Computed band gap, electron affinity and surface energy across films with (001) faces

The following table gathers 6 films with (001) faces, together with their band gap, electron affinity and surface energy as calculated at the PBE+D3 level in CP2K.

```
crystal	crystal structure	film	band gap (eV)	electron affinity (eV)	surface energy (J/m²)
SrCO3(001)	Pnma	12.7 Å	3.8	0.59	0.8
CaSe(001)	rock salt	11.8 Å	2.4	2.52	0.6
GeO2(001)	P4_12_12	5.4 Å	2.1	5.86	1.5
KF(001)	rock salt	5.4 Å	5.1	0.74	0.3
SnO2(001)	rutile	9.6 Å	0.4	6.15	2.0
TeO2(001)	P4_32_12	5.6 Å	0.8	5.48	1.0
```

As a rule, though not without exceptions, the crystals whose surface energy is higher are those whose band gap is smaller. Not every pair follows the trend. Compare SrCO3(001) and CaSe(001): the surface energy is 0.8 J/m² for SrCO3(001) and 0.6 J/m² for CaSe(001), while the band gap is 3.8 eV and 2.4 eV, so here the band gap is larger for the crystal whose surface energy is higher. The surface energy is highest for SnO2(001), at 2.0 J/m², and lowest for KF(001), at 0.3 J/m².